# Bulk modulus, Debye temperature and lattice parameter a for a set of crystals of space group P3m1

Listed: bulk modulus, Debye temperature and lattice parameter a of 11 crystals of space group P3m1, computed with r2SCAN+D3(BJ) in GPAW 26.7.0.

```
crystal	bulk modulus (GPa)	elastic Debye temperature (K)	a (Å)
ZnHg2Te2S	47	143.4	4.34
HgCdTe2	42	144.5	4.60
ZnCd2Te2S	48	174.1	4.32
ZnCdTe2	46	188.4	4.42
Mg3HgSe2S2	56	232.2	4.15
AlGaInSb3	52	246.3	4.40
Zn3HgSe2S2	68	251.4	3.96
Zn4TeS3	71	314.5	3.91
AlGaInAs3	71	316.6	4.08
AlGaInP3	84	408.9	3.95
Al3BAs2P2	93	498.4	3.76
```

A higher Debye temperature mostly goes with a higher bulk modulus here. Against this trend, the bulk modulus of HgCdTe2 (42 GPa) is lower than that of ZnHg2Te2S (47 GPa), even though the Debye temperature of HgCdTe2 (144.5 K) is higher than that of ZnHg2Te2S (143.4 K).